Data brief on crystals that contain oxygen: band gaps

This brief covers 11 crystals that contain oxygen. The band gaps in the table come from my LDA calculations in VASP. The crystal structures were relaxed beforehand with r2SCAN. The mean atomic mass needs no calculation. It is fixed by the formula.

```
crystal	band gap (eV)	mean atomic mass (u)
Ca2SiO4 (I4/mmm)	4.14	24.61
Ca3V2O8 (C2/m)	3.35	26.93
Si3SnO8 (P2/m)	3.10	27.58
NbAlO4 (P-1)	2.71	30.65
Ba2TaBiO6 (C2/m)	2.39	76.06
Ba2ZrTiO6 (Fm-3m)	2.27	50.97
CaTi2PbO6 (Pmm2)	2.27	43.90
MgZnO2 (P4/mmm)	1.60	30.42
Ti2SnPbO6 (I4mm)	1.04	51.76
BaSrRu2O6 (P4/mmm)	0.00	52.31
NbWO5 (I4mm)	0.00	50.96
```

Mean band gap: 3.25 eV for the 3 crystals that contain calcium, 1.64 eV for all others. Crystals with a larger band gap mostly have a lower mean atomic mass, though not in every case. Ba2TaBiO6 and NbWO5 do not fit the tendency. With 2.39 eV against 0.00 eV, Ba2TaBiO6 has the larger band gap, while its mean atomic mass of 76.06 u is higher than the 50.96 u of NbWO5.